Calculated values of Fermi velocity and formation energy follow for 10 crystals of space group I-4m2. Method: PBE. Program: GPAW 26.7.0. Mean atomic mass comes from the chemical formula, not from the calculations.

| crystal | mean Fermi velocity (×10⁵ m/s) | formation energy (eV/atom) | mean atomic mass (u) |
|---|---|---|---|
| SiPb | 11.5 | 0.55 | 118 |
| SiSn | 12.0 | 0.36 | 73 |
| GaSi | 11.3 | 0.27 | 49 |
| GeSn | 12.1 | 0.16 | 96 |
| GaIn | 12.8 | 0.09 | 92 |
| AlSb | 11.4 | 0.07 | 74 |
| MnFeNi2 | 2.9 | 0.02 | 57 |
| FeCoNi2 | 2.5 | -0.03 | 58 |
| AlCuAu2 | 9.4 | -0.25 | 121 |
| AlCuPt2 | 6.7 | -0.53 | 120 |

The Fermi velocity ranges from 2.5 ×10⁵ m/s for FeCoNi2 to 12.8 ×10⁵ m/s for GaIn. Crystals with a higher Fermi velocity mostly have a higher formation energy as well. GaIn and SiPb do not fit. With 12.8 ×10⁵ m/s against 11.5 ×10⁵ m/s, GaIn has the higher Fermi velocity. Its formation energy, 0.09 eV/atom, is nonetheless lower than that of SiPb, 0.55 eV/atom. A similar Fermi velocity does not mean a similar formation energy. SiPb and AlSb show 11.5 ×10⁵ m/s and 11.4 ×10⁵ m/s, but 0.55 eV/atom and 0.07 eV/atom. Mean Fermi velocity: 11.6 ×10⁵ m/s for the 3 crystals that contain silicon, 8.3 ×10⁵ m/s for the rest.